**Crystals that contain magnesium: band gaps**

For 15 crystals that contain magnesium, I calculated the band gaps with PBE0@PBE in GPAW. The results are in the table below. Before these calculations, the structures were relaxed with PBE. The mean atomic mass is simply derived from the formula and is not a calculated result.

```
crystal,structure,band gap (eV),mean atomic mass (u)
KMgF3,cubic perovskite,9.994,24.08
MgZnW2O8,P2,5.562,48.78
MgSiN2,I-42d,5.412,20.10
Mg3ZnO4,P-43m,5.054,25.29
MgZnGa4O8,F-43m,5.042,35.47
Mg3ZnO4,Pm-3m,4.723,25.29
MgZnO2,P-4m2,4.349,30.42
Mg3Zn5O8,Pm,4.014,32.99
MgZnGe2O4,Pm,3.888,37.37
MgZn2O3,Imm2,3.883,33.84
MgZn3O4,Pm-3m,3.504,35.56
MgZnSe2,R3m,3.204,61.91
Mg2ZnCdO4,Imm2,2.771,36.30
MgCd2Se2S,Imm2,2.687,73.19
MgZnCd2Te4,Amm2,2.345,103.11
```

In the table, KMgF3 has the largest band gap and MgZnCd2Te4 the smallest band gap, with values of 9.994 eV and 2.345 eV respectively. Crystals with a larger band gap tend, on the whole, to have a lower mean atomic mass. An exception can be seen in MgZnW2O8, whose band gap (5.562 eV) is larger than that of Mg3Zn5O8 (4.014 eV), while its mean atomic mass (48.78 u) is higher than that of Mg3Zn5O8 (32.99 u). The mean band gap is 2.601 eV for the 3 crystals that contain cadmium, against 4.886 eV for the rest.